Below, the table shows the minimum direct gaps of 8 crystals that contain germanium, as we calculate them with mBJ in VASP. The crystal structures come from an earlier relaxation with PBE. The column for mean atomic mass needs no calculation, since the formula alone determines it.

```
crystal          mean atomic mass (u)  minimum direct gap (eV)
Si3GeO8 (C2)                    23.74                      7.2
SiGeN2O (P2_1)                  28.95                      5.3
Zn4SiGe3N8 (P1)                 38.72                      2.9
Mg2HfGeO6 (R3)                  39.57                      5.7
ZrGeO3 (P4mm)                   42.37                      3.2
GePbCO6 (P2)                    43.09                      2.4
Ge2Sb2S5 (Cm)                   61.01                      0.7
Ge2Sb2Se5 (Cm)                  87.07                      0.2
```

As a rule, the table shows a smaller minimum direct gap for crystals whose mean atomic mass is higher. Compared with SiGeN2O, Mg2HfGeO6 goes against the trend. It has a higher mean atomic mass, 39.57 u instead of 28.95 u, and still its minimum direct gap of 5.7 eV is larger than the 5.3 eV of SiGeN2O. For the minimum direct gap, we find a mean of 4.8 eV among the 5 crystals that contain oxygen and a mean of 1.3 eV among the others. At 7.2 eV, the minimum direct gap of Si3GeO8 is the largest minimum direct gap in the table. The smallest minimum direct gap belongs to Ge2Sb2Se5, with 0.2 eV.

The calculations leave open whether each crystal can be made. Some of them are known only on paper.